Using VASP with r2SCAN, I calculated the band gap, electron affinity and ionisation energy of 10 films that contain tellurium, and these are the values. The geometries used here had been relaxed with LDA in advance.

| crystal | crystal structure | film | band gap (eV) | electron affinity (eV) | ionisation energy (eV) |
|---|---|---|---|---|---|
| Cd3TeSe2(10-10) | – | 11 Å, Te at the surface | 1.18 | 4.03 | 5.2 |
| ZnCd2Hg3Te6(010) | Cm | 13.5 Å | 1.30 | 3.92 | 5.2 |
| Sc2GeTe3Se(010) | Imm2 | 5.7 Å | 0.48 | 4.06 | 4.5 |
| ZnTe(110) | zinc blende | 10.6 Å | 2.04 | 3.26 | 5.3 |
| MgZn2TeS2(010) | – | 12 Å, Te at the surface | 1.70 | 3.01 | 4.7 |
| Ge5Te4S(010) | Cm | 6.1 Å | 0.52 | 4.24 | 4.8 |
| SnPb2TeSe2(110) | I4/mmm | 12.2 Å | 0.43 | 3.42 | 3.8 |
| CdTe(110) | zinc blende | 11.4 Å | 1.85 | 3.59 | 5.4 |
| Sb4Te3S3(010) | C2/m | 4.1 Å | 1.52 | 3.52 | 5.0 |
| Fe3Te2S4(001) | – | 8 Å, Te at the surface | 0.38 | 4.21 | 4.6 |

Of all entries, CdTe(110) shows the highest ionisation energy, at 5.4 eV, while the lowest ionisation energy belongs to SnPb2TeSe2(110), at 3.8 eV. As a tendency, I see a higher ionisation energy in the crystals whose band gap is larger. An exception to this tendency: MgZn2TeS2(010) has a band gap of 1.70 eV, above the 1.18 eV of Cd3TeSe2(10-10), but its ionisation energy (4.7 eV) is lower than that of Cd3TeSe2(10-10) (5.2 eV). Split by whether they contain cadmium, the crystals give mean ionisation energies of 5.3 eV (the 3 that do) and 4.7 eV (the rest).